# A look at defect formation energy, maximum shift of a host atom and outward shift of the neighbours in calcium vacancies

Each of the 10 calcium vacancies in this table comes with its defect formation energy, maximum shift of a host atom and outward shift of the neighbours, as calculated with PET-OMAD-S in UPET.

| crystal | crystal structure | defect | defect formation energy (eV) | max. shift of a host atom (Å) | mean outward shift of neighbours (Å) |
|---|---|---|---|---|---|
| CaLi2 | cubic Laves | Ca vacancy, cell of 23 atoms | 0.860 | 0.174 | 0.0 |
| CaSi2 | CdI2 type | Ca vacancy, cell of 26 atoms | 2.285 | 0.031 | 0.0 |
| CaZn2Sb2 | P-3m1 | Ca vacancy, cell of 29 atoms | 3.127 | 0.107 | −0.1 |
| Ca3Ag3SbAs2 | P-62m | Ca vacancy, cell of 26 atoms | 3.165 | 0.196 | 0.0 |
| CaPd2P2 | I4/mmm | Ca vacancy, cell of 24 atoms | 3.248 | 0.026 | 0.0 |
| CaRh2B2 | Fddd | Ca vacancy, cell of 29 atoms | 3.297 | 0.075 | 0.0 |
| CaIr2 | cubic Laves | Ca vacancy, cell of 23 atoms | 3.854 | 0.128 | 0.0 |
| CaYPS | Pmmm | Ca vacancy, −1.6% biaxial strain in the (100) plane, cell of 31 atoms | 4.996 | 0.061 | 0.0 |
| Ca2CuBr2O2 | – | Ca vacancy, sheet, cell of 27 atoms | 6.152 | 0.230 | 0.2 |
| CaCuO2 | P4/mmm | Ca vacancy, cell of 31 atoms | 6.912 | 0.139 | 0.1 |

A higher defect formation energy mostly comes with a larger outward shift of the neighbours. Compare the Ca vacancy in CaZn2Sb2 with the Ca vacancy in CaLi2. The Ca vacancy in CaZn2Sb2 has a higher defect formation energy, 3.127 eV against 0.860 eV, and still its outward shift of the neighbours, at −0.1 Å, is smaller than that of the Ca vacancy in CaLi2, at 0.0 Å. No crystal in the table exceeds the defect formation energy of the Ca vacancy in CaCuO2, at 6.912 eV, and none falls below that of the Ca vacancy in CaLi2, at 0.860 eV. These are neutral defects, and any atom added or removed is exchanged with its pure element.